**Calculated minimum optical phonon frequency, shear modulus and formation energy of crystals of space group Imm2**

The minimum optical phonon frequency, shear modulus and formation energy shown below were not measured but calculated, with SevenNet-l3i5 in SevenNet, for 15 crystals of space group Imm2.

```
crystal     min. optical phonon at Γ (cm⁻¹)  shear modulus (GPa)  formation energy (eV/atom)
TiMoP2                                175.4                 71.7                      −0.967
NbSi2C3                               168.4                 67.9                      −0.054
Ti3MoN2                               137.4                 88.0                      −1.112
TiNbVN3                               124.5                102.9                      −1.237
TaNbAsP                               119.5                 91.5                      −0.798
Hf2TiCN2                              114.2                138.2                      −1.534
ZrHfCrN3                              102.0                 96.5                      −1.281
Ga4InN5                                95.6                 79.2                      −0.365
ScNbFe2Mo2                             73.0                 38.5                      −0.142
TaNb5As2P4                             57.5                 91.8                      −0.874
Ge9Pb                                  37.3                 21.1                       0.063
CoCu3Pt3                               34.3                 36.9                      −0.020
CdHg4S5                                23.3                 14.2                      −0.240
CdHg4Se5                               22.4                 12.7                      −0.294
CdHg4Te5                               19.0                 12.1                      −0.233
```

Reading down the column, we find that the shear modulus is highest for Hf2TiCN2, at 138.2 GPa, and lowest for CdHg4Te5, at 12.1 GPa. As a rule of thumb for this table, a higher shear modulus mostly comes with a lower formation energy, even if not every pair of crystals follows it. The comparison of NbSi2C3 with CdHg4Se5 goes against the trend. Although NbSi2C3 has the higher shear modulus of the two, 67.9 GPa rather than 12.7 GPa, its formation energy is higher: −0.054 eV/atom against −0.294 eV/atom. The mean shear modulus is 13.0 GPa for the 3 crystals that contain cadmium and 77.0 GPa for the crystals that remain. The series CdHg4S5 14.2 GPa, CdHg4Se5 12.7 GPa, CdHg4Te5 12.1 GPa, in which a single element moves down its group, shows a shear modulus that decreases step by step.